Values: band gap and electron affinity of 7 films with (010) faces, obtained from PBEsol+D3(BJ) calculations run in GPAW 26.7.0. Each structure was first relaxed with PBEsol.

| crystal | crystal structure | film | band gap (eV) | electron affinity (eV) |
|---|---|---|---|---|
| CaF2(010) | Pnma | 8.9 Å | 6.6 | 1.1 |
| NaLiH4N2(010) | Fdd2 | 6.3 Å | 2.3 | 1.6 |
| Ga2InAsP2(010) | Imm2 | 4.0 Å | 1.2 | 3.8 |
| Zn3HgS4(010) | Cm | 7.7 Å | 2.0 | 4.1 |
| AlGa2SbAs2(010) | Imm2 | 10.3 Å | 0.5 | 4.3 |
| SiO2(010) | Cc | 8.7 Å | 1.8 | 4.4 |
| Si2GeC(010) | Cm | 6.8 Å | 0.3 | 4.7 |

At the extremes of electron affinity stand Si2GeC(010) with 4.7 eV and CaF2(010) with 1.1 eV. Broadly, band gap and electron affinity run opposite, so a larger band gap usually means a smaller electron affinity. The trend fails for Zn3HgS4(010) against Ga2InAsP2(010). With the larger band gap (2.0 eV against 1.2 eV), Zn3HgS4(010) has the larger electron affinity (4.1 eV against 3.8 eV).